This table holds calculated density and elastic constant C11 for 8 crystals that contain oxygen. The calculations used PBEsol and were run in VASP.

```
crystal,structure,density (g/cm³),C11 (GPa)
BeO,wurtzite,3.014,436
Ba2CaTeO6,Fm-3m,6.040,228
MgNi3O4,Pm-3m,6.212,330
MoTeO6,P4mm,4.854,347
BaCaSn2O6,Fm-3m,6.261,298
RbSrCO3F,P-6m2,3.638,89
CaCdC2O6,R-3,3.823,170
BaSn2PbO6,P4/mmm,8.136,282
```

Knowing the density of a crystal here says little about its elastic constant C11. The 3 crystals that contain barium have a mean density of 6.812 g/cm³. The others have a mean of 4.308 g/cm³.